## Table of minimum direct gaps: crystals of four elements

The minimum direct gaps of 13 crystals of four elements were computed in GPAW at the PBEsol level and are listed here. The mean atomic mass comes from the chemical formula, not from the calculations.

| crystal | structure | minimum direct gap (eV) | mean atomic mass (u) |
|---|---|---|---|
| SrMnSbF | P4/nmm | 0.486 | 71 |
| HfWN2O2 | Pc | 1.151 | 70 |
| LaLuAl2O6 | P4/mmm | 3.616 | 46 |
| ZrSnPb2O6 | Cm | 2.478 | 72 |
| Cs2CuBiBr6 | Fm-3m | 1.500 | 102 |
| CsZr2BiO6 | P4/mmm | 2.592 | 62 |
| Lu2ScAlO6 | R-3 | 4.189 | 52 |
| ScAl2SbO6 | R3 | 2.764 | 32 |
| ScAlBi2O6 | C2/m | 1.704 | 59 |
| HfSnPb2O6 | P4/m | 2.261 | 81 |
| Ge5Te2Se2S | Cm | 0.291 | 81 |
| Sr2LaNbO6 | I4/m | 3.282 | 50 |
| Sn2PClO4 | Ama2 | 2.483 | 46 |

The largest minimum direct gap in the table belongs to Lu2ScAlO6, at 4.189 eV, and the smallest to Ge5Te2Se2S, at 0.291 eV. Crystals with a higher mean atomic mass mostly have a smaller minimum direct gap. Compare Lu2ScAlO6 with ScAl2SbO6: the mean atomic mass is 52 u against 32 u, while the minimum direct gap is 4.189 eV against 2.764 eV, so Lu2ScAlO6 has the larger minimum direct gap despite the higher mean atomic mass. The comparison of HfSnPb2O6 with HfWN2O2 gives one more exception. Although HfSnPb2O6 has the higher mean atomic mass (81 u against 70 u), its minimum direct gap is larger than that of HfWN2O2 (2.261 eV against 1.151 eV). The 10 crystals that contain oxygen have a mean minimum direct gap of 2.652 eV, the others one of 0.759 eV.